### Crystals of space group Pmmn that contain carbon: volume per atom and lattice parameter b

This table covers 7 crystals of space group Pmmn that contain carbon. For each one it gives the volume per atom and lattice parameter b. We calculated these with PET-OMAD-S, using UPET.

| crystal | volume per atom (Å³) | b (Å) |
|---|---|---|
| Hf2SiC | 15.34 | 5.054 |
| OsC2 | 11.21 | 4.139 |
| Ti2SiC | 12.88 | 4.753 |
| Nb2CN | 10.83 | 4.410 |
| HfTiC2 | 11.12 | 4.480 |
| Hf2CN | 11.81 | 4.543 |
| Nb3CN2 | 10.72 | 4.382 |

The volume per atom and the lattice parameter b tend to rise together. A crystal with a larger volume per atom usually has a larger lattice parameter b too. OsC2 and Nb2CN go against this trend. The volume per atom of OsC2 is larger (11.21 Å³ against 10.83 Å³). But its lattice parameter b is smaller (4.139 Å against 4.410 Å). The mean volume per atom is 11.12 Å³ for the 3 crystals that contain nitrogen. It is 12.64 Å³ for the other crystals. In the table, the volume per atom ranges from 10.72 Å³ for Nb3CN2 to 15.34 Å³ for Hf2SiC. So Hf2SiC has the largest volume per atom and Nb3CN2 the smallest volume per atom.